**Crystals of space group P2_1 that contain oxygen: band gaps**

What follows are calculated band gaps for 8 crystals of space group P2_1 that contain oxygen. I did the calculations in SIESTA 5.4.2 at the LDA level. I should mention that the geometries were relaxed beforehand with PBEsol. I added the mean atomic mass for comparison, but it comes straight from the formula rather than from the calculations.

```
crystal	band gap (eV)	mean atomic mass (u)
AlNO4	5.28	17.5
AlPO4	5.56	20.3
SiGeN2O	3.85	28.9
YNbO4	2.49	41.0
TaAlO4	2.82	45.3
ScTaO4	3.02	48.3
HfTiO4	2.41	48.4
YTaO4	2.98	55.6
```

There is a loose tendency for crystals with a larger band gap to have a lower mean atomic mass. Compare ScTaO4 with YNbO4. The band gap of ScTaO4 is 3.02 eV, that of YNbO4 2.49 eV, but the mean atomic mass of ScTaO4, 48.3 u, is higher than that of YNbO4, 41.0 u. Among the 3 crystals that contain aluminium, the mean band gap is 4.55 eV, compared with 2.95 eV for the remaining ones. AlPO4 comes out on top in band gap at 5.56 eV, while HfTiO4 sits at the bottom with 2.41 eV.